The table lists the density, density of states near the Fermi level and volume per atom of 9 crystals that contain tantalum, calculated with MS-B86bl in VASP. The column for mean atomic mass is taken from the formula of each crystal rather than calculated. Calculations of this kind do not show whether all of these crystals can be made. Some exist only on paper.

| crystal | structure | density (g/cm³) | DOS within 0.2 eV of the Fermi level (states/eV per atom) | mean atomic mass (u) | volume per atom (Å³) |
|---|---|---|---|---|---|
| HfTaWC3 | Imm2 | 14.357 | 0.3 | 97 | 11.167 |
| HfTaMoC3 | Imm2 | 12.141 | 0.4 | 82 | 11.202 |
| ZrTaCo4Si4 | Cmmm | 8.008 | 0.4 | 62 | 12.862 |
| TaAlCoIr | P4mm | 14.005 | 0.6 | 115 | 13.608 |
| TaAlCoRu | P4mm | 11.082 | 0.6 | 92 | 13.783 |
| TaNiGe | P6_3mc | 12.168 | 0.5 | 104 | 14.205 |
| Ta3Cu4 | I4/mmm | 13.258 | 0.7 | 114 | 14.260 |
| TaW2Mo3 | P4/mmm | 14.521 | 0.5 | 139 | 15.943 |
| TaW | Fd-3m | 18.271 | 0.7 | 182 | 16.576 |

The largest volume per atom in the table belongs to TaW (16.576 Å³), the smallest to HfTaWC3 (11.167 Å³). The volume per atom mostly follows the density of states near the Fermi level. A crystal whose density of states near the Fermi level is higher usually also has a larger volume per atom. An exception appears with TaAlCoIr, whose density of states near the Fermi level of 0.6 states/eV per atom exceeds that of TaNiGe (0.5 states/eV per atom). Its volume per atom, 13.608 Å³, is nevertheless smaller than that of TaNiGe, 14.205 Å³. TaAlCoRu and TaW2Mo3 form a further exception. TaAlCoRu's density of states near the Fermi level is higher, at 0.6 states/eV per atom against 0.5 states/eV per atom, and still its volume per atom is smaller: 13.783 Å³ against 15.943 Å³ for TaW2Mo3.